# Point defects in crystals that contain tin: distance to the site's neighbours and change in volume per atom

The values in the following table are distance to the site's neighbours and change in volume per atom for 14 point defects in crystals that contain tin, all computed with SevenNet-0+D3(BJ) in SevenNet.

| crystal | crystal structure | defect | mean distance to neighbours (Å) | change in volume (%) |
|---|---|---|---|---|
| Si2Ge3SnN8 | Pm | 11.1% Al | 1.88 | 0.252 |
| SnF4 | I4/mmm | 25% O, +0.8% biaxial strain in the (001) plane | 2.01 | 3.530 |
| Si5SnC6 | R3 | 5% Sb | 2.07 | 2.151 |
| HfSn3O8 | C2/m | 12.5% N | 2.16 | 2.553 |
| Mg2SiSnN4 | I-4 | Bi-doped, cell of 32 atoms | 2.30 | 3.417 |
| SnS2 | CdI2 type | Sb-doped, cell of 27 atoms | 2.57 | 0.001 |
| TiSn2Se2S4 | Cm | 16.7% Cl | 2.64 | 0.850 |
| PtSnS4 | P-3m1 | 11.1% In, +2% biaxial strain in the (0001) plane | 2.64 | 0.625 |
| TiSn2Se3S3 | P3m1 | Sb-doped, cell of 36 atoms | 2.65 | 0.017 |
| HfSn2S6 | C2/m | As-doped, cell of 27 atoms | 2.66 | −0.091 |
| Sn4SeS7 | Cm | 7.14% As | 2.66 | 0.463 |
| HfSn3S8 | P2/m | 12.5% As | 2.67 | 0.587 |
| SnSeS | P3m1 | 12.5% Sb | 2.73 | −0.391 |
| TiSn2Se6 | P-3m1 | Sb-doped, cell of 36 atoms | 2.73 | −0.032 |

In most pairs of crystals, the one with the larger distance to the site's neighbours has the smaller change in volume per atom. Bi-doped Mg2SiSnN4 and Si2Ge3SnN8 with 11.1% Al go against this tendency. Bi-doped Mg2SiSnN4 has the larger distance to the site's neighbours (2.30 Å against 1.88 Å), yet its change in volume per atom is larger (3.417 % against 0.252 %). HfSn3S8 with 12.5% As likewise does not follow the pattern when set beside Sb-doped SnS2. With 2.67 Å against 2.57 Å, its distance to the site's neighbours is larger, while its change in volume per atom is larger: 0.587 % for HfSn3S8 with 12.5% As and 0.001 % for Sb-doped SnS2. Averaged over the 3 crystals that contain silicon, the distance to the site's neighbours is 2.08 Å. For the rest it is 2.56 Å.